### The minimum direct gaps of crystals of four elements

The table below lists the minimum direct gaps of 13 crystals of four elements, which I calculated with GLLB-SC in GPAW 26.7.0. These values rest on structures that had already been relaxed, using LDA rather than the present method. The mean atomic mass is taken from the formula, so it is not a calculated result like the rest of the table.

```
crystal       structure  mean atomic mass (u)  minimum direct gap (eV)
InCuPI              R3m                 84.06                     1.66
YSc3In2N6          C2/m                 44.79                     2.13
Mg3CdSe3S           R3m                 56.79                     4.06
Pb3TeSeS           P3m1                143.37                     0.88
Mg3Cd4HgTe8          Pm                109.00                     1.78
ZrHf2Pb3O9       P4/mmm                 80.92                     4.64
Zr2HfTiO8          Pmm2                 44.73                     4.98
Zn5CdHg2Te8          Pm                116.33                     1.18
Mg2SiGeO6            R3                 24.53                     8.06
Rb4Ca3CdCl12      Im-3m                 50.00                     7.70
K2PtSeS            Pmmm                 76.86                     2.68
Mg3Cd4HgSe8          Pm                 84.68                     1.94
CuBiSeO          P4/nmm                 91.87                     1.86
```

The minimum direct gap ranges from 0.88 eV for Pb3TeSeS up to 8.06 eV for Mg2SiGeO6. As a rough rule, the larger the minimum direct gap, the lower the mean atomic mass, with some exceptions. I would point to ZrHf2Pb3O9 and YSc3In2N6 as a case that goes against this. Although ZrHf2Pb3O9 has the larger minimum direct gap (4.64 eV, compared with 2.13 eV), its mean atomic mass (80.92 u) is higher than that of YSc3In2N6 (44.79 u).